Young's modulus and formation energy in crystals that contain zirconium

For 7 crystals that contain zirconium, Young's modulus and formation energy were calculated with r2SCAN, using the unnamed plane-wave code. The table gives the results.

```json
[
  {"crystal": "ZrAg (P4/mmm)", "Young's modulus (GPa)": 73.30, "formation energy (eV/atom)": 0.00},
  {"crystal": "ZrSi2 (Cmcm)", "Young's modulus (GPa)": 237.16, "formation energy (eV/atom)": -0.66},
  {"crystal": "ZrHfSi4 (P-1)", "Young's modulus (GPa)": 238.09, "formation energy (eV/atom)": -0.61},
  {"crystal": "Zr3AlN (Cmcm)", "Young's modulus (GPa)": 239.40, "formation energy (eV/atom)": -1.11},
  {"crystal": "ZrTiN (Pmn2_1)", "Young's modulus (GPa)": 259.60, "formation energy (eV/atom)": -1.37},
  {"crystal": "ZrGe2SnO8 (P-1)", "Young's modulus (GPa)": 335.23, "formation energy (eV/atom)": -2.16},
  {"crystal": "Ba2ZrTaO6 (Fm-3m)", "Young's modulus (GPa)": 242.73, "formation energy (eV/atom)": -3.38}
]
```

Mostly, the Young's modulus is lower in crystals whose formation energy is higher. ZrHfSi4 and ZrSi2 go against this. ZrHfSi4 has the higher formation energy (-0.61 eV/atom against -0.66 eV/atom), yet its Young's modulus is higher: 238.09 GPa against 237.16 GPa. The Young's modulus ranges from 73.30 GPa for ZrAg to 335.23 GPa for ZrGe2SnO8.